Table of density and volume per atom for crystals of four elements

Here we list 13 crystals of four elements together with their density and volume per atom. The values are results of PBE calculations that we run in ABINIT 10.8.3.

| crystal | structure | density (g/cm³) | volume per atom (Å³) |
|---|---|---|---|
| CeCuSnH | P-3m1 | 7.5 | 17.99 |
| Y2Sc3GaN6 | C2/m | 5.2 | 12.39 |
| Al3Ga2InN6 | Cm | 4.9 | 11.86 |
| ZrSnPb2O6 | R3m | 8.1 | 14.69 |
| Cs6S2ICl | P-6m2 | 3.1 | 54.25 |
| Ag5HgSbO6 | P-31c | 8.1 | 15.08 |
| Y2Sc3InN6 | C2/m | 5.5 | 12.87 |
| Be2InN2Cl | P-6m2 | 4.8 | 11.37 |
| TiTaNbAl9 | Fmm2 | 4.9 | 15.95 |
| YSc2AlN4 | P2/m | 4.6 | 11.73 |
| Sr2ZnPdSi6 | Cm | 4.5 | 19.12 |
| Al4Sb2AsP | P-42m | 3.7 | 25.90 |
| SrTi2PbO6 | I-42m | 6.6 | 12.31 |

For the 3 crystals that contain oxygen, the mean density is 7.6 g/cm³. For all others it is 4.9 g/cm³. In this table, volume per atom and density show no clear relation. We get the density by dividing the mean atomic mass by the volume per atom. If the mass is in u and the volume in Å³, a factor of 1.6605 converts the result to g/cm³.